**Comparing crystals of space group P-42m by density and mean nearest-neighbour distance**

For 6 crystals of space group P-42m we calculated the density and mean nearest-neighbour distance with PET-MAD-S 1.6+D3(BJ) in UPET 0.3.1, and the results are in the table below. The mean atomic mass column is taken from the formula rather than from the calculations.

```
crystal     density (g/cm³)  mean atomic mass (u)  mean nearest-neighbour distance (Å)
Li2NbAgS4              2.66                  42.9                                 2.37
TiSi2SnS8              2.92                  39.9                                 2.23
Zn2GeSe2S2             4.51                  60.8                                 2.31
AlGaIn2As4             5.17                  78.3                                 2.50
AlGaIn2Sb4             5.36                 101.7                                 2.70
ZrHf3O8                9.44                  62.9                                 2.06
```

In terms of density, Li2NbAgS4 sits at the low end with 2.66 g/cm³ and ZrHf3O8 at the high end with 9.44 g/cm³. On the whole, the density and the mean atomic mass go up together: a higher density tends to come with a higher mean atomic mass. TiSi2SnS8 and Li2NbAgS4 do not follow this. The density of TiSi2SnS8 is higher (2.92 g/cm³ versus 2.66 g/cm³), but its mean atomic mass of 39.9 u is lower than the 42.9 u of Li2NbAgS4. Li2NbAgS4 has the heavier atoms, yet it is still the less dense crystal. That comes down to volume: each atom in Li2NbAgS4 takes up 26.8 Å³, while in TiSi2SnS8 it takes up 22.7 Å³. Averaged over the 3 crystals that contain sulfur, the density is 3.36 g/cm³. For the rest it is 6.66 g/cm³.